We consider 8 crystals that contain tantalum. Their elastic constant C44 and transverse speed of sound were calculated with UPET 0.3.1 at the PET-OMAD-S level and are listed below.

| crystal | C44 (GPa) | transverse speed of sound (km/s) |
|---|---|---|
| Ta4BC (I422) | 145.1 | 3.047 |
| TiTa3C4 (P4/mmm) | 123.8 | 3.676 |
| TiTaWC3 (I4mm) | 116.5 | 3.650 |
| Ta4NbC5 (I4/mmm) | 106.8 | 3.384 |
| Ta2Nb3As5 (R-3m) | 88.3 | 2.213 |
| Ta2NbRu3 (P4/mmm) | 67.8 | 2.217 |
| Ta2V2CN (P3m1) | 64.8 | 2.847 |
| TaGe2Sn (P3m1) | 3.8 | 0.948 |

As the transverse speed of sound increases, the elastic constant C44 mostly increases too. TiTaWC3 and Ta4BC form an exception: with transverse speed of sound values of 3.650 km/s and 3.047 km/s, the elastic constant C44 of TiTaWC3 (116.5 GPa) is lower than that of Ta4BC (145.1 GPa). Averaged over the 5 crystals that contain carbon, the transverse speed of sound is 3.321 km/s. For the remaining crystals the mean is 1.793 km/s.